**Crystals of space group P1 that contain tellurium: formation energy and band gap**

The table lists the formation energy and band gap of 8 crystals of space group P1 that contain tellurium, calculated with rVV10 in VASP. The mean atomic mass requires no calculation beyond the formula, so it is not a computed result.

```
crystal      formation energy (eV/atom)  mean atomic mass (u)  band gap (eV)
PTeS2                           -0.0990                  55.7           0.79
AsTeS2                          -0.0986                  66.7           0.50
SbTeS2                          -0.1684                  78.4           0.16
Si4Sn4Te9S3                     -0.2259                  91.6           0.85
Ge4Sn4Te9S3                     -0.1873                 100.5           0.26
Al3GaTe10                       -0.2751                 101.9           0.63
AlGa3Te10                       -0.2273                 108.0           0.42
SnTeSe                          -0.1929                 108.4           0.00
```

The highest formation energy in the table belongs to AsTeS2 (-0.0986 eV/atom), the lowest to Al3GaTe10 (-0.2751 eV/atom). There is a tendency for the mean atomic mass to be lower where the formation energy is higher. One counterexample is SnTeSe, whose formation energy of -0.1929 eV/atom is higher than that of Al3GaTe10 (-0.2751 eV/atom), although its mean atomic mass, 108.4 u, is higher than the 101.9 u of Al3GaTe10. The series PTeS2 -0.0990 eV/atom, AsTeS2 -0.0986 eV/atom, SbTeS2 -0.1684 eV/atom differs only in one element, taken from successive rows of the same group. The formation energy does not follow a steady trend along it.